Calculated values of density and mean nearest-neighbour distance are given below for 11 crystals of three elements. All calculations used vdW-DF-cx and were run in VASP.

| crystal | structure | density (g/cm³) | mean nearest-neighbour distance (Å) |
|---|---|---|---|
| TaVN2 | P-6m2 | 11.2 | 2.12 |
| Cd2SeS | R-3m | 6.6 | 2.75 |
| MnFe2Co | Pmmm | 8.6 | 2.42 |
| Bi2Te2Se | R-3m | 7.8 | 3.06 |
| CoPtO2 | R-3m | 11.7 | 1.92 |
| MgCu3O4 | P-43m | 5.0 | 1.95 |
| Cd2PbP2 | P-4m2 | 7.2 | 2.79 |
| SnTeS | P3m1 | 5.9 | 2.77 |
| InAlN2 | P3m1 | 5.4 | 1.96 |
| GeSiC2 | P-4m2 | 4.6 | 1.92 |
| Ti3Al2Mo | P-3m1 | 5.2 | 2.68 |

Of the crystals listed, CoPtO2 has the highest density (11.7 g/cm³) and GeSiC2 the lowest (4.6 g/cm³). Comparing density with mean nearest-neighbour distance across the table shows no obvious pattern.